Summary: volume per atom and lattice parameter c of crystals of space group Pm that contain chlorine

Using VASP with rev-vdW-DF2, I calculated the volume per atom and lattice parameter c of 9 crystals of space group Pm that contain chlorine, and these are the values. The mean atomic mass is taken from the formula and is not an output of the calculations.

| crystal | volume per atom (Å³) | c (Å) | mean atomic mass (u) |
|---|---|---|---|
| WMoCl4O4 | 23.800 | 7.6948 | 48.6 |
| VInP2Cl2 | 20.972 | 8.2147 | 49.8 |
| Ge4AsS2Cl | 22.274 | 10.5245 | 58.1 |
| Ge3SnAsS2Cl | 23.581 | 10.3112 | 63.9 |
| Ge2Sn2AsS2Cl | 24.255 | 11.0061 | 69.6 |
| GeSn3AsS2Cl | 25.004 | 11.2141 | 75.4 |
| Sn4AsS2Cl | 26.042 | 11.1682 | 81.2 |
| Bi4SeS3Cl4 | 26.373 | 10.2005 | 96.1 |
| Bi4Se3SCl4 | 27.611 | 11.4552 | 103.9 |

Crystals with a higher mean atomic mass mostly have a larger lattice parameter c as well. One exception is Bi4SeS3Cl4: its mean atomic mass is higher than that of Ge2Sn2AsS2Cl (96.1 u against 69.6 u), yet its lattice parameter c is smaller (10.2005 Å against 11.0061 Å). At the top of the range in lattice parameter c is Bi4Se3SCl4 with 11.4552 Å, at the bottom WMoCl4O4 with 7.6948 Å. For the 5 crystals that contain arsenic, the lattice parameter c averages 10.8448 Å, while the others average 9.3913 Å.